### Computed density of states near the Fermi level and outward shift of the neighbours for point defects in crystals that contain lithium

Here are density of states near the Fermi level and outward shift of the neighbours of 10 point defects in crystals that contain lithium. Every number comes from an r2SCAN calculation in GPAW 26.7.0.

```
crystal  crystal structure                                                       defect  DOS within 0.4 eV of the Fermi level (states/eV per atom)  mean outward shift of neighbours (Å)
LiGa                 Fd-3m                                 Li vacancy, cell of 31 atoms                                                       0.07                                 −0.21
Li2AuGe              F-43m  Au-on-Li antisite (next to 4 Ge and 4 Li), cell of 32 atoms                                                       0.22                                 −0.01
Li2CdGe            Heusler                          Cd-on-Li antisite, cell of 32 atoms                                                       0.24                                  0.12
Li3Pb                Fm-3m                                 Pb vacancy, cell of 31 atoms                                                       0.31                                  0.07
Li3Ag                Fm-3m           Ag-on-Li antisite (next to 8 Li), cell of 32 atoms                                                       0.34                                 −0.06
Li3In               I4/mmm                                 In vacancy, cell of 31 atoms                                                       0.36                                  0.03
LiPd2Ge            Heusler                                 Pd vacancy, cell of 31 atoms                                                       0.38                                 −0.16
Li2GaRh              F-43m                          Rh-on-Ga antisite, cell of 32 atoms                                                       0.40                                  0.02
Li                     bcc                                 Li vacancy, cell of 31 atoms                                                       0.44                                 −0.19
LiZn2Ru            Heusler                                 Zn vacancy, cell of 31 atoms                                                       0.53                                 −0.09
```

Outward shift of the neighbours and density of states near the Fermi level show no clear relation in this table. Of all entries, the Cd-on-Li antisite in Li2CdGe has the largest outward shift of the neighbours, at 0.12 Å. The Li vacancy in LiGa has the smallest, at −0.21 Å.